The table below gives mean nearest-neighbour distance, elastic constant C44, formation energy and phonon-limited resistivity at 300 K for 16 crystals that contain tungsten, all calculated with PBEsol using the unnamed code.

| crystal | structure | mean nearest-neighbour distance (Å) | C44 (GPa) | formation energy (eV/atom) | resistivity from phonons at 300 K (μΩ cm) |
|---|---|---|---|---|---|
| TaW7 | Im-3m | 2.742 | 143 | -0.054 | 4.24 |
| AlRh2W | P4/mmm | 2.604 | 178 | -0.626 | 7.56 |
| Ta3W | P4/mmm | 2.808 | 72 | -0.036 | 10.17 |
| PtWGe2 | Heusler | 2.685 | 60 | 0.099 | 13.61 |
| TaWMoAs3 | R3 | 2.554 | 177 | -0.267 | 19.78 |
| WMoC | I4_1md | 2.064 | 162 | -0.097 | 21.16 |
| Al2W3Mo3 | R32 | 2.539 | 158 | -0.162 | 24.29 |
| TaW3 | P4_2/mmc | 2.612 | 76 | 0.056 | 26.74 |
| Ta2W3C5 | P-6m2 | 2.196 | 217 | -0.257 | 26.92 |
| Ti2Al5W | P4/mmm | 2.740 | 97 | -0.284 | 33.20 |
| Zr2WSi2 | P4/mbm | 2.549 | 146 | -0.808 | 35.68 |
| V3WSi2C2 | P3m1 | 2.162 | 198 | -0.485 | 36.44 |
| Nb3W5 | R32 | 2.620 | 118 | 0.078 | 48.55 |
| Al5RhW2 | P4/mmm | 2.690 | 96 | -0.112 | 60.81 |
| ZrAlWC | P-6m2 | 2.346 | 124 | -0.399 | 66.74 |
| TaAl5CuW | P4/mmm | 2.662 | 107 | -0.152 | 67.34 |

The highest elastic constant C44 in the table belongs to Ta2W3C5 (217 GPa), the lowest to PtWGe2 (60 GPa). Where the mean nearest-neighbour distance is larger, the elastic constant C44 is usually lower. One exception is TaW7: its mean nearest-neighbour distance is larger than that of TaW3 (2.742 Å against 2.612 Å), yet its elastic constant C44 is higher (143 GPa against 76 GPa). A further case is AlRh2W compared with ZrAlWC. Its mean nearest-neighbour distance is larger (2.604 Å versus 2.346 Å), and still the elastic constant C44 comes out higher for AlRh2W, at 178 GPa against 124 GPa for ZrAlWC. Mean elastic constant C44: 175 GPa for the 4 crystals that contain carbon, 119 GPa for all others. AlRh2W and TaW3 are close in mean nearest-neighbour distance, at 2.604 Å and 2.612 Å, yet their elastic constants C44 are 178 GPa and 76 GPa.